## Table of calculated electronic permittivity, minimum optical phonon frequency and minimum direct gap for crystals of space group P-3m1

For 9 crystals of space group P-3m1, the electronic permittivity, minimum optical phonon frequency and minimum direct gap were calculated with PBEsol. The calculations were performed with VASP, and the results are collected in the table.

| crystal | electronic relative permittivity | min. optical phonon at Γ (cm⁻¹) | minimum direct gap (eV) |
|---|---|---|---|
| K2NaCl3 | 2.457 | 76.51 | 4.984 |
| CsKBr2 | 2.667 | 53.39 | 4.237 |
| K3NaCr2O8 | 2.849 | 17.69 | 2.957 |
| NaLi2H3 | 3.914 | 156.07 | 3.636 |
| BaSr2O3 | 4.059 | 65.43 | 2.651 |
| Y2CN2O2 | 4.126 | 120.19 | 3.918 |
| SrCa2Se3 | 5.712 | 86.29 | 2.731 |
| Li2SnN2 | 6.281 | 253.39 | 2.250 |
| Ga2InN3 | 9.053 | 106.11 | 1.257 |

In general, a higher electronic permittivity is accompanied by a smaller minimum direct gap. An exception to this trend is Y2CN2O2: its electronic permittivity is higher than that of K3NaCr2O8 (4.126 vs 2.849), yet its minimum direct gap is larger (3.918 eV vs 2.957 eV).